**Notes on crystals of space group P4/mmm: band gaps**

Calculations with mBJ in VASP 6.6.1 give the band gaps of 8 crystals of space group P4/mmm. The table collects the results. Each structure had first been relaxed with a different method, PBE. The column for mean atomic mass is taken from the formula alone, not from the calculations.

```
crystal     band gap (eV)  mean atomic mass (u)
SrHf2PbO6             4.3                  74.8
LiHf2BiO6             3.1                  66.9
Ba2Zr3PbO9            4.2                  60.0
LaGa2BiO6             3.3                  58.3
Sr2TiSnO6             2.9                  43.8
TiAl2PbO6             0.9                  40.5
Li2TaNbO6             2.4                  38.4
Ca2ZrTiO6             2.6                  31.5
```

- On the whole, the band gap is larger where the mean atomic mass is higher. This is a tendency, not a law.
- TiAl2PbO6 is an exception. Its mean atomic mass is higher than that of Ca2ZrTiO6 (40.5 u against 31.5 u). Yet its band gap, 0.9 eV, is smaller than that of Ca2ZrTiO6, 2.6 eV.
- The band gap reaches its maximum for SrHf2PbO6 and its minimum for TiAl2PbO6. The two values are 4.3 eV and 0.9 eV.